Formation energy, density and volume per atom of crystals that contain indium

We calculated the formation energy, density and volume per atom of 19 crystals that contain indium with MACE-MPA-0. The calculations were run in MACE. The results are in the table. The mean atomic mass follows from the formula alone. It is not a result of the calculations.

| crystal | structure | formation energy (eV/atom) | mean atomic mass (u) | density (g/cm³) | volume per atom (Å³) |
|---|---|---|---|---|---|
| In2Ni6BiSb | Pmm2 | −0.039 | 91.25 | 9.28 | 16.32 |
| GaInS3 | R3c | −0.489 | 56.14 | 4.48 | 20.82 |
| AlGaIn3As2P3 | Pm | −0.299 | 68.39 | 4.48 | 25.37 |
| YScInN3 | P3m1 | −1.101 | 48.45 | 6.14 | 13.11 |
| In2BAs3 | Imm2 | 0.033 | 77.54 | 5.38 | 23.92 |
| LaInPdO4 | I4mm | −1.895 | 60.59 | 7.32 | 13.74 |
| In4Tl4I3Br4Cl | I4mm | −0.800 | 125.79 | 5.70 | 36.65 |
| Ga3InAsPN2 | Cm | −0.164 | 57.24 | 5.40 | 17.61 |
| AlIn5N6 | Pmm2 | −0.169 | 57.09 | 6.29 | 15.07 |
| InAu4P | F-43m | 0.249 | 155.61 | 12.83 | 20.14 |
| In5Sb2As3 | I-4m2 | −0.183 | 104.24 | 5.38 | 32.20 |
| ScGa2InN4 | P2/m | −0.400 | 44.41 | 6.72 | 10.97 |
| AlGa2InO6 | R3 | −2.179 | 37.72 | 6.05 | 10.35 |
| InCoCuAg | P3m1 | 0.191 | 86.29 | 8.30 | 17.27 |
| AlGaIn2AsP3 | Pmm2 | −0.348 | 61.77 | 4.23 | 24.27 |
| Ga3InO6 | R-3 | −1.892 | 42.00 | 6.47 | 10.77 |
| Al3InSb4 | P-43m | −0.149 | 85.35 | 4.52 | 31.32 |
| In6GeS | P-6m2 | 0.062 | 99.20 | 5.31 | 31.02 |
| AlGa2InAs4 | Cm | −0.340 | 72.62 | 4.79 | 25.15 |

The volume per atom and the mean atomic mass tend to rise together. A crystal with a larger volume per atom usually has a higher mean atomic mass too. AlGaIn2AsP3 and In2Ni6BiSb go against this trend. The volume per atom of AlGaIn2AsP3 is larger (24.27 Å³ against 16.32 Å³). But its mean atomic mass is lower (61.77 u against 91.25 u). In4Tl4I3Br4Cl has the largest volume per atom in the table, at 36.65 Å³. AlGa2InO6 has the smallest volume per atom, at 10.35 Å³. Of the crystals in the table, 3 contain oxygen. On average, their volume per atom is 11.62 Å³. For the remaining ones it is 22.58 Å³.